Calculated substitution energy and maximum atomic spin moment for point defects in crystals that contain tellurium

For 8 point defects in crystals that contain tellurium, the substitution energy and maximum atomic spin moment were calculated with rVV10, using VASP 6.6.1. The results are collected in the table that follows.

```
crystal     crystal structure                      defect  substitution energy (eV)  max. spin moment of an atom (μB)
VMoTe3S                  P3m1  Br-doped, cell of 24 atoms                     -1.04                              0.73
TaMnTe2Se2              P-6m2  Ni-doped, cell of 24 atoms                     -0.08                              2.75
VWTe2Se2                P-6m2  As-doped, cell of 24 atoms                      0.52                              0.69
ZrMo3Te8                   Pm  Fe-doped, cell of 24 atoms                      0.79                              1.59
Sb2Te3                   R-3m  Ni-doped, cell of 35 atoms                      0.96                              0.59
NbMoTe4                 P-6m2  Fe-doped, cell of 24 atoms                      1.17                              1.77
Hf5Te3Se7                P3m1   V-doped, cell of 45 atoms                      1.89                              1.61
WMo3Te4S4                P3m1  Fe-doped, cell of 36 atoms                      1.95                              1.44
```

Knowing the maximum atomic spin moment of one of these crystals says little about its substitution energy. Of all the entries, Fe-doped WMo3Te4S4 shows the highest substitution energy and Br-doped VMoTe3S the lowest: 1.95 eV against -1.04 eV. The defects considered here are neutral, and their energies refer to atoms exchanged with the pure elements.